**Elastic constant C44 and transverse speed of sound results for crystals of space group Pm-3m**

The table below lists the elastic constant C44 and transverse speed of sound of 8 crystals of space group Pm-3m, calculated with PBE in the unnamed plane-wave code. The mean atomic mass column was taken from the formula, not from the calculations.

| crystal | mean atomic mass (u) | C44 (GPa) | transverse speed of sound (km/s) |
|---|---|---|---|
| Cr3InN4 | 40.9 | 124.0 | 4.29 |
| Na3SI | 45.6 | 8.3 | 2.14 |
| CaNi3C | 45.6 | 14.9 | 2.12 |
| Ge4Se3S | 69.9 | 31.7 | 2.94 |
| Ba3SrO4 | 70.5 | 38.7 | 2.61 |
| SrEu3O4 | 75.9 | 56.0 | 2.85 |
| Hf3InN4 | 88.3 | 85.1 | 3.01 |
| CdSn3Te4 | 122.4 | 14.1 | 1.91 |

The upper end of the elastic constant C44 range was 124.0 GPa, for Cr3InN4. The lower end was 8.3 GPa, for Na3SI. A higher transverse speed of sound mostly went together with a higher elastic constant C44. Na3SI and CaNi3C went against this trend. Na3SI had the higher transverse speed of sound of the two (2.14 km/s against 2.12 km/s), yet its elastic constant C44 was lower: 8.3 GPa against 14.9 GPa.